This table gathers calculated electronic permittivity, band gap and minimum optical phonon frequency for 13 crystals of space group R3m that contain oxygen. The calculations were done in VASP with PBE.

| crystal | electronic relative permittivity | band gap (eV) | min. optical phonon at Γ (cm⁻¹) |
|---|---|---|---|
| CsClO3 | 2.38 | 5.4 | 56.02 |
| RbClO3 | 2.30 | 5.4 | 71.60 |
| KClO3 | 2.30 | 5.2 | 67.97 |
| Ca2ZrHfO6 | 4.28 | 3.7 | -195.80 |
| K2ZrAlBO6 | 3.20 | 3.5 | -50.79 |
| Li2ZrAlBO6 | 3.28 | 3.1 | -229.39 |
| KNO3 | 2.13 | 3.0 | 68.95 |
| ZrTiPb2O6 | 6.68 | 2.7 | -45.69 |
| TiSnPb2O6 | 6.64 | 2.6 | -90.13 |
| RbTaO3 | 5.15 | 2.5 | 139.95 |
| MgTiO3 | 4.94 | 2.3 | -84.45 |
| MgHfO3 | 3.89 | 1.9 | -66.59 |
| CaSnO2 | 6.16 | 1.8 | 127.29 |

The highest minimum optical phonon frequency belongs to RbTaO3 (139.95 cm⁻¹). The lowest minimum optical phonon frequency belongs to Li2ZrAlBO6 (-229.39 cm⁻¹). For these crystals, the electronic permittivity and the minimum optical phonon frequency seem to vary independently of each other.

Replacing one element by heavier members of its group, KClO3 67.97 cm⁻¹, RbClO3 71.60 cm⁻¹, CsClO3 56.02 cm⁻¹, does not shift the minimum optical phonon frequency the same way at every step. Taking only the 4 crystals that contain zirconium, we get a mean minimum optical phonon frequency of -130.42 cm⁻¹. The other crystals give 32.29 cm⁻¹.

When a phonon frequency in this table has a minus sign, it is an imaginary frequency. That is a sign that the structure, as given, is not stable.